# Band gap, surface energy and electron affinity across films that contain rubidium

This table gives band gap, surface energy and electron affinity for 9 films that contain rubidium. Calculations done in VASP at the r2SCAN level.

| crystal | crystal structure | film | band gap (eV) | surface energy (J/m²) | electron affinity (eV) |
|---|---|---|---|---|---|
| RbK2Cl3(010) | Immm | 12.7 Å | 5.6 | 0.138 | 0.79 |
| Rb2TeCl6(111) | Fm-3m | 6.1 Å | 3.0 | 0.078 | 3.32 |
| Rb2PtI6(111) | Fm-3m | 12.9 Å | 0.9 | 0.073 | 4.85 |
| RbO(100) | Immm | 12.5 Å | 1.5 | 0.455 | 0.56 |
| Rb2S(111) | antifluorite | 4.5 Å | 2.1 | 0.177 | 0.86 |
| RbBr(110) | rock salt | 12.4 Å | 4.4 | 0.229 | 1.26 |
| Rb2PdC2(11-20) | P-3m1 | 8.0 Å | 1.0 | 0.384 | 1.59 |
| Rb2SiF6(110) | Fm-3m | 5.9 Å | 7.7 | 0.207 | 0.79 |
| CsRbO2(100) | Imm2 | 8.4 Å | 1.4 | 0.402 | 0.54 |

Surface energy runs from 0.073 J/m² for Rb2PtI6(111) up to 0.455 J/m² for RbO(100). As electron affinity goes up, surface energy mostly goes down. A few rows do not fit. One case that does not fit: Rb2PdC2(11-20) against RbK2Cl3(010). The electron affinity of Rb2PdC2(11-20) is larger (1.59 eV against 0.79 eV). Its surface energy is higher (0.384 J/m² against 0.138 J/m²).